Worked example: energy above the bulk and minimum direct gap of sheets that contain molybdenum

The energy above the bulk and minimum direct gap of 13 sheets that contain molybdenum were calculated with PBE+D3(BJ). The program was GPAW 26.7.0. The results are in the table.

```
crystal             form  energy above the bulk (J/m²)  minimum direct gap (eV)
TiWMoS6         2 layers                           0.6                      0.2
MoAsI       single layer                           1.0                      0.4
Mo2SeS3         4 layers                           0.6                      0.6
Mo3Te2S4        2 layers                           0.7                      0.6
WMoTe3S         2 layers                           0.6                      0.8
WMo2S6          3 layers                           0.6                      1.0
WMoSe4          5 layers                           0.6                      1.1
NbReMo2S8   single layer                           0.5                      1.2
Mo3Te2Se3S      2 layers                           0.5                      1.3
Mo5Te3Se7   single layer                           0.6                      1.4
WMoTeS3     single layer                           0.6                      1.7
MoS2        single layer                           0.5                      1.8
ZrMo2O8         3 layers                           0.5                      3.2
```

Of all the crystals, ZrMo2O8 has the largest minimum direct gap. It is 3.2 eV. At the other end stands TiWMoS6, with 0.2 eV. There is a trend. A larger minimum direct gap tends to go with a lower energy above the bulk. WMoTeS3 has a larger minimum direct gap than NbReMo2S8 (1.7 eV against 1.2 eV). Yet its energy above the bulk is higher: 0.6 J/m² against 0.5 J/m².